Computed band gaps for crystals that contain phosphorus

Calculations with PBEsol, carried out in GPAW 26.7.0 with local orbitals, provide the band gaps of the 12 crystals that contain phosphorus listed below. The values of mean atomic mass were taken from the formulas and are not outputs of the calculations.

| crystal | structure | mean atomic mass (u) | band gap (eV) |
|---|---|---|---|
| MnP4 | P-1 | 35.8 | 0.433 |
| Ti2Co12P7 | P-6 | 48.6 | 0.000 |
| MnCoP2 | Pmn2_1 | 44.0 | 0.000 |
| Ge2PNO | Cc | 41.2 | 2.200 |
| Ta2BiPSe4O4 | Cm | 81.8 | 1.509 |
| Ta2Co12P7 | P-6 | 61.2 | 0.000 |
| Al5As3P2 | Cm | 42.2 | 1.328 |
| B2SbP | P-4m2 | 43.6 | 0.574 |
| AlInAsP | Pmm2 | 61.9 | 1.049 |
| Sn4As3P | Pm-3m | 91.3 | 0.000 |
| PtP2 | Pa-3 | 85.7 | 1.183 |
| SiP2 | Pa-3 | 30.0 | 0.000 |

A mean band gap of 0.000 eV is obtained for the 3 crystals that contain cobalt, against 0.920 eV for all others. Within this set of crystals, the mean atomic mass shows no evident dependence on the band gap.